## Crystals of space group I-4m2: volume per atom and elastic constant C33

The table below holds 7 crystals of space group I-4m2. Its columns give the volume per atom and elastic constant C33. The values come from calculations with PBE in GPAW.

```json
[
  {"crystal": "Al3Sb2P", "volume per atom (Å³)": 26.706, "C33 (GPa)": 87},
  {"crystal": "Zn2HgSe2S", "volume per atom (Å³)": 24.524, "C33 (GPa)": 76},
  {"crystal": "AlIn2SbAs2", "volume per atom (Å³)": 29.298, "C33 (GPa)": 71},
  {"crystal": "AlIn2As3", "volume per atom (Å³)": 27.278, "C33 (GPa)": 80},
  {"crystal": "Al3Sb2As", "volume per atom (Å³)": 27.801, "C33 (GPa)": 83},
  {"crystal": "TaAlO4", "volume per atom (Å³)": 11.814, "C33 (GPa)": 217},
  {"crystal": "AlIn2N3", "volume per atom (Å³)": 14.009, "C33 (GPa)": 195}
]
```

The largest volume per atom in the table is that of AlIn2SbAs2. The smallest is that of TaAlO4. Look at the volume per atom and the elastic constant C33 side by side. Where the volume per atom is larger, the elastic constant C33 is mostly lower. An exception appears with Al3Sb2As and Zn2HgSe2S. Of the two, Al3Sb2As has the larger volume per atom: 27.801 Å³ versus 24.524 Å³. Its elastic constant C33, however, is higher: 83 GPa versus 76 GPa. The mean volume per atom is 28.126 Å³ for the 3 crystals that contain arsenic. It is 19.263 Å³ for the others.

PBE usually gives volumes slightly larger than measured. Densities therefore come out slightly too low.